Table of volumes per atom for crystals of space group Pmn2_1

We calculated the volumes per atom of 6 crystals of space group Pmn2_1 with PBE+U, using VASP 6.6.1, and the results are given below. The mean atomic mass was not a calculated result but followed from the formula.

```
crystal     mean atomic mass (u)  volume per atom (Å³)
CrAg5O4                    65.53                 15.55
Na3Tl2CoO4                 60.07                 19.50
BaCr2O4                    43.62                 14.05
Na2FeSnO4                  35.57                 15.49
SnSiO4                     35.13                 10.23
Na3Li2CoO4                 20.58                 11.96
```

For volume per atom, the extremes were Na3Tl2CoO4 at 19.50 Å³ and SnSiO4 at 10.23 Å³. Where the volume per atom was larger, the mean atomic mass was usually higher too. A counterexample was Na3Tl2CoO4 compared with CrAg5O4. Its volume per atom of 19.50 Å³ exceeded the 15.55 Å³ of CrAg5O4, but its mean atomic mass of 60.07 u was lower than the 65.53 u of CrAg5O4. A close match in volume per atom between CrAg5O4 and Na2FeSnO4, 15.55 Å³ and 15.49 Å³, did not carry over to the mean atomic mass, which was 65.53 u and 35.57 u.